Calculations with AM05 in VASP gave the density and mean nearest-neighbour distance shown here. The set covers 16 crystals that contain indium. Mean atomic mass is a property of the formula, not an output of the calculations.

```
crystal,density (g/cm³),mean atomic mass (u),mean nearest-neighbour distance (Å)
Ga2In4As3P3 (P3m1),5.1,76,2.4838
Ga2InAs3 (I-4m2),5.4,80,2.4947
GaIn3N4 (P-43m),6.8,59,2.0421
Sc2GaInN4 (Cmmm),6.1,41,2.1867
MgIn2 (Cmmm),5.9,85,3.0246
InN (wurtzite),6.9,64,2.1581
Al2GaInN4 (I-4),5.2,37,1.9342
InCo3C (Pm-3m),9.4,61,2.0433
AlInP2 (R-3m),4.7,51,2.5778
In2Ni3Cu (P-6m2),9.5,78,2.5048
AlInFe6C2 (Fm-3m),7.8,50,2.0358
MgInNi2 (Heusler),7.5,64,2.6410
InAgSe2 (P-4m2),5.7,95,2.6136
In2Ni3Sb (P6/mmm),8.7,88,2.5975
Co3InN (Pm-3m),9.4,61,2.0488
In3BP2N2 (P-4m2),5.6,56,2.1235
```

Of all entries, MgIn2 shows the largest mean nearest-neighbour distance, 3.0246 Å. At the other end is Al2GaInN4, with 1.9342 Å. In most cases, where the mean atomic mass is higher, the mean nearest-neighbour distance is larger.

Compare InN and AlInP2. InN has the higher mean atomic mass, 64 u against 51 u. Its mean nearest-neighbour distance, 2.1581 Å, is still smaller than the 2.5778 Å of AlInP2. AlInP2 and AlInFe6C2 have nearly the same mean atomic mass, 51 u and 50 u. Their mean nearest-neighbour distance differs clearly: 2.5778 Å against 2.0358 Å.